We calculated the mean nearest-neighbour distance, work function and density of states near the Fermi level of 7 films with (11-20) faces at the PW91 level with SIESTA. The values are listed in the table below.

| crystal | crystal structure | film | mean nearest-neighbour distance (Å) | work function (eV) | DOS within 0.2 eV of the Fermi level (states/eV per atom) |
|---|---|---|---|---|---|
| Zr2CN(11-20) | R-3m | 4.9 Å | 2.261 | 2.92 | 0.4 |
| NiAs(11-20) | – | 7 Å, Ni at the surface | 2.358 | 4.74 | 0.6 |
| IrRu(11-20) | R-3m | 5.4 Å | 2.561 | 4.64 | 1.3 |
| LuMg(11-20) | – | 10 Å, Lu at the surface | 3.225 | 2.63 | 1.4 |
| Lu2YMg3(11-20) | – | 10 Å, Y at the surface | 3.226 | 2.42 | 1.5 |
| Ti(11-20) | P6/mmm | 11.3 Å | 2.673 | 3.75 | 1.5 |
| Ti4PdSi(11-20) | P-6m2 | 4.5 Å | 2.612 | 3.54 | 1.9 |

As a rule, though not in every case, the density of states near the Fermi level is higher for crystals whose mean nearest-neighbour distance is larger. The trend does not hold for LuMg(11-20) and Ti4PdSi(11-20). The mean nearest-neighbour distance is larger for LuMg(11-20) (3.225 Å) than for Ti4PdSi(11-20) (2.612 Å), but the density of states near the Fermi level of LuMg(11-20), 1.4 states/eV per atom, is lower than the 1.9 states/eV per atom of Ti4PdSi(11-20).